# Crystals of space group Fm-3m: density, band gap and volume per atom

For 8 crystals of space group Fm-3m, the table gives density, band gap and volume per atom as calculated with PBE in VASP. Mean atomic masses are taken from the formulas, not from the calculations.

| crystal | density (g/cm³) | mean atomic mass (u) | band gap (eV) | volume per atom (Å³) |
|---|---|---|---|---|
| Mn3Ga | 8.187 | 58.63 | 0.00 | 11.89 |
| Zr8C7N | 6.631 | 51.74 | 0.00 | 12.96 |
| Cs2RbBiF6 | 4.512 | 67.43 | 4.77 | 24.81 |
| Cs2ScTlBr6 | 4.068 | 99.46 | 3.05 | 40.60 |
| Cs2TlBiCl6 | 3.817 | 89.19 | 2.22 | 38.80 |
| K2LuAgCl6 | 3.214 | 57.37 | 3.42 | 29.64 |
| Cs2RbLaCl6 | 2.810 | 70.29 | 4.87 | 41.53 |
| Cs2LiMnC6N6 | 2.608 | 30.24 | 0.00 | 19.25 |

The volume per atom is largest for Cs2RbLaCl6 and smallest for Mn3Ga, at 41.53 Å³ and 11.89 Å³. As a rule, where the volume per atom is larger, the band gap is larger too. One exception is Cs2ScTlBr6. Its volume per atom is larger than that of Cs2RbBiF6, 40.60 Å³ against 24.81 Å³, but its band gap is smaller, 3.05 eV against 4.77 eV. For the 5 crystals that contain caesium, the mean volume per atom is 33.00 Å³. For the rest it is 18.16 Å³.